## Table of band gaps for crystals that contain magnesium

The values below are calculated, not measured. They give the band gaps of 14 crystals that contain magnesium, from HSE06+D3(BJ) runs in the unnamed plane-wave code. The structures used here come from an earlier relaxation with PBEsol. The mean atomic mass needs no calculation. The formula fixes it.

```
crystal,structure,band gap (eV),mean atomic mass (u)
Mg2CdHg3O6,R3,0.73,71.6
MgHgH3F,Amm2,1.16,41.2
Sr2MgB2Se6,C2/m,1.85,63.2
MgZn3Cd2O6,R3,2.25,45.1
Sr2MgB2S6,C2/m,2.56,37.6
MgZnH3F,Amm2,2.81,18.6
Mg2Zn3CdO6,R3,2.94,37.8
MgCdH3F,Amm2,2.96,26.5
MgZnO2,P3m1,3.53,30.4
Mg4Si2GeSnN8,P1,4.06,28.5
MgSnO3,R-3,4.45,38.2
MgTiO3,R-3,5.34,24.0
Sr2MgB2O6,C2/m,6.57,28.8
MgSiO3,R-3,8.02,20.1
```

The table shows a trend. When the band gap is larger, the mean atomic mass is mostly lower. MgZnH3F and MgSnO3 are a counterexample. With 4.45 eV against 2.81 eV, MgSnO3 has the larger band gap. But its mean atomic mass is higher: 38.2 u, against 18.6 u for MgZnH3F. Of all crystals here, MgSiO3 has the largest band gap. Its value is 8.02 eV. The smallest band gap belongs to Mg2CdHg3O6, with 0.73 eV.